### Calculated band gaps of crystals of space group I-4

In VASP, with LAK, the band gaps were calculated for 10 crystals of space group I-4, and the table reports the results. The crystal structures had been relaxed with r2SCAN before these calculations. The mean atomic mass is not a calculated result but follows from the formula.

```
crystal,mean atomic mass (u),band gap (eV)
Al4GaN5,24.8,4.41
ZrHfNbVO8,45.1,0.95
Al4GaSb5,78.6,1.54
Sn9C,108.0,0.00
Al4GaP5,33.3,2.37
ScSbO4,38.5,4.22
Al4GaAs5,55.2,2.14
KGa2AuTe4,110.7,0.00
Pb9C,187.7,0.00
ZnAg2GeTe4,108.0,0.60
```

For Al4GaN5 4.41 eV, Al4GaP5 2.37 eV, Al4GaAs5 2.14 eV, Al4GaSb5 1.54 eV, which differ only in one element taken further down its group, the band gap goes down at each step. Where the band gap is larger, the mean atomic mass is usually lower. With a band gap of 1.54 eV, Al4GaSb5 exceeds ZrHfNbVO8 (0.95 eV) in this respect, yet the mean atomic mass of Al4GaSb5, 78.6 u, is higher than that of ZrHfNbVO8, 45.1 u. Averaged over the 4 crystals that contain aluminium, the band gap comes to 2.62 eV. For the others the mean is 0.96 eV.